**Electron affinity, band gap and ionisation energy of films with (100) faces**

Using VASP at the SCAN level, we obtained the electron affinity, band gap and ionisation energy of 8 films with (100) faces, as listed below. For the geometries, we relied on an earlier relaxation with PBEsol.

| crystal | crystal structure | film | electron affinity (eV) | band gap (eV) | ionisation energy (eV) |
|---|---|---|---|---|---|
| LiBeAs(100) | P4/nmm | 7.5 Å | 2.7 | 1.6 | 4.3 |
| AlIn4As3P2(100) | C2 | 18.7 Å | 3.5 | 1.2 | 4.6 |
| Ga3Sb2As(100) | I-4m2 | 4.2 Å | 4.1 | 0.8 | 4.9 |
| GaInSeS(100) | Pmn2_1 | 7.7 Å | 4.6 | 1.4 | 6.0 |
| Zr3S2O4(100) | – | 8 Å, S at the surface | 5.2 | 1.7 | 6.9 |
| NbNO(100) | I4_1md | 3.9 Å | 4.9 | 2.2 | 7.1 |
| SiO2(100) | P4_12_12 | 10.0 Å | 5.1 | 2.7 | 7.8 |
| TiO2(100) | C2/m | 17.5 Å | 4.7 | 3.2 | 7.8 |

Crystals with a larger electron affinity tend to have a higher ionisation energy as well. One departure from this trend involves Zr3S2O4(100) and TiO2(100): although the electron affinity of Zr3S2O4(100) is larger (5.2 eV versus 4.7 eV), its ionisation energy, 6.9 eV, is lower than that of TiO2(100), 7.8 eV. Of all entries, Zr3S2O4(100) has the largest electron affinity (5.2 eV) and LiBeAs(100) the smallest (2.7 eV).